**Elastic constant C12 and mean nearest-neighbour distance for a set of crystals of space group P-3m1**

For this part of the work we calculated the elastic constant C12 and mean nearest-neighbour distance of 7 crystals of space group P-3m1, using PET-OMat-S as implemented in UPET, and the results are collected in the table below.

| crystal | C12 (GPa) | mean nearest-neighbour distance (Å) |
|---|---|---|
| SrSi2Sn2 | 47.6 | 2.85 |
| AgPtSn2 | 51.2 | 2.78 |
| Hf8Al4CN3 | 71.1 | 2.43 |
| Hf3Fe6Sn2C | 20.2 | 2.39 |
| AlIn2N3 | 125.8 | 2.22 |
| Al2PN | 97.5 | 2.21 |
| NbMoN2 | 202.3 | 2.20 |

Among these crystals, NbMoN2 has the highest elastic constant C12, at 202.3 GPa, while Hf3Fe6Sn2C has the lowest, at 20.2 GPa. In most cases, the crystals whose mean nearest-neighbour distance is larger are those whose elastic constant C12 is lower. Against this trend, AgPtSn2 combines a larger mean nearest-neighbour distance than Hf3Fe6Sn2C (2.78 Å versus 2.39 Å) with an elastic constant C12 that is higher (51.2 GPa versus 20.2 GPa). On average, the elastic constant C12 is 39.7 GPa among the 3 crystals that contain tin, compared with 124.2 GPa among the rest of the table.